Crystals of space group P4/mmm: basal-plane Drude plasma energy and volume per atom

With r2SCAN in the unnamed plane-wave code, we calculate the basal-plane Drude plasma energy and volume per atom of 7 crystals of space group P4/mmm and list them below. We obtain the mean atomic mass from the formula alone, not from the calculations.

\begin{tabular}{lrrr}
\hline
crystal & basal-plane Drude plasma energy (eV) & mean atomic mass (u) & volume per atom (Å³) \\
\hline
TaNbN2 & 10.4 & 75.5 & 10.7 \\
TaNbP2 & 8.2 & 84.0 & 16.1 \\
TaRu3Si2 & 6.7 & 90.1 & 13.4 \\
SrCuO2 & 5.0 & 45.8 & 13.2 \\
CoNiGe2 & 6.1 & 65.7 & 12.4 \\
ZrNbC2 & 5.8 & 52.0 & 12.1 \\
TaCo2Ru & 4.7 & 100.0 & 12.7 \\
\hline
\end{tabular}

Here the basal-plane Drude plasma energy gives no clear guide to the mean atomic mass. The 3 crystals that contain niobium have a mean basal-plane Drude plasma energy of 8.1 eV, while the others average 5.6 eV.